For 7 point defects in crystals that contain gold, the change in volume per atom and maximum atomic spin moment come from calculations with PBEsol in VASP 6.6.1. The table collects them.

```
crystal  crystal structure                      defect  change in volume (%)  max. spin moment of an atom (μB)
MnAuSb        half-Heusler                      25% Co                -1.989                               4.1
Na4MgAu               I422  Mn-doped, cell of 24 atoms                -1.699                               4.0
AuSn             NiAs type  Mo-doped, cell of 32 atoms                -0.937                               2.3
Au                     fcc                     3.7% Co                -1.224                               1.7
LaAuO2                R-3m                    14.3% Ni                -1.439                               0.8
ScAuO2                R-3m  Sn-doped, cell of 28 atoms                 2.213                               0.3
SrAu2O4             I4_1/a  Rb-doped, cell of 28 atoms                 2.923                               0.1
```

Of all crystals in the table, Rb-doped SrAu2O4 has the largest change in volume per atom and MnAuSb with 25% Co the smallest. The maximum atomic spin moment and the change in volume per atom tend to move in opposite directions. A larger maximum atomic spin moment usually comes with a smaller change in volume per atom. Mo-doped AuSn and LaAuO2 with 14.3% Ni break the tendency. With 2.3 μB, Mo-doped AuSn has a larger maximum atomic spin moment than LaAuO2 with 14.3% Ni, which has 0.8 μB. Yet the change in volume per atom of Mo-doped AuSn, -0.937 %, is larger than that of LaAuO2 with 14.3% Ni, -1.439 %. The 3 crystals that contain oxygen have a mean change in volume per atom of 1.232 %. The others have a mean of -1.462 %.